This table collects calculated formation energy and mean nearest-neighbour distance for 10 crystals that contain potassium, obtained with MACE-MPA-0 in MACE.

| crystal | formation energy (eV/atom) | mean nearest-neighbour distance (Å) |
|---|---|---|
| K5Li3O4 (P-43m) | -1.1072 | 2.5918 |
| K2CdSe2O6 (R-3m) | -1.4220 | 1.9943 |
| Rb3K3Ag2O2 (P-4m2) | -0.6025 | 2.9446 |
| KCa4AsO3 (P-6m2) | -1.9761 | 2.3895 |
| Rb3KCd4Cl12 (Im-3m) | -1.5494 | 2.8620 |
| KTaO2 (P6_3/mmc) | -2.0284 | 2.3034 |
| KScHf2O6 (Pmm2) | -3.2723 | 2.0790 |
| KAlGeO4 (P6_3) | -2.4267 | 1.9384 |
| KLaTaBiO6 (P4mm) | -2.5984 | 2.1922 |
| KMnCuCl6 (P312) | -1.1648 | 2.4539 |

Crystals with a higher formation energy mostly have a larger mean nearest-neighbour distance as well, though not without exception. Compare K2CdSe2O6 and KTaO2: the formation energy is -1.4220 eV/atom for K2CdSe2O6 and -2.0284 eV/atom for KTaO2, yet the mean nearest-neighbour distance of K2CdSe2O6, 1.9943 Å, is smaller than that of KTaO2, 2.3034 Å. A further exception is KAlGeO4, which has a higher formation energy than KScHf2O6 (-2.4267 eV/atom against -3.2723 eV/atom) but a smaller mean nearest-neighbour distance (1.9384 Å against 2.0790 Å). Of all entries, Rb3K3Ag2O2 has the largest mean nearest-neighbour distance, 2.9446 Å, and KAlGeO4 the smallest, 1.9384 Å.